**Table of minimum direct gaps for crystals of space group R3 that contain selenium**

For 8 crystals of space group R3 that contain selenium, the table gives minimum direct gaps as calculated with r2SCAN in GPAW 26.7.0. The formula alone fixes the mean atomic mass, so it is not a result of the calculations.

```
crystal,minimum direct gap (eV),mean atomic mass (u)
Cr4Se3S3,0.5,54
Sc2GaInSe6,1.3,75
K6NbVSe8,1.6,63
Al2Se3,1.7,58
K6NbAsSe8,1.8,65
K6NbSbSe8,1.9,68
K6NbPSe8,2.2,62
Mg3SeS2,3.8,36
```

- The mean atomic mass does not follow the minimum direct gap in any clear way here.
- In the series K6NbPSe8 2.2 eV, K6NbAsSe8 1.8 eV, K6NbSbSe8 1.9 eV, one element moves down its group, but the minimum direct gap does not change in one direction throughout.
- The minimum direct gap ranges from 0.5 eV for Cr4Se3S3 to 3.8 eV for Mg3SeS2.

The calculations do not settle whether these crystals can be made, and some of them have never existed outside paper.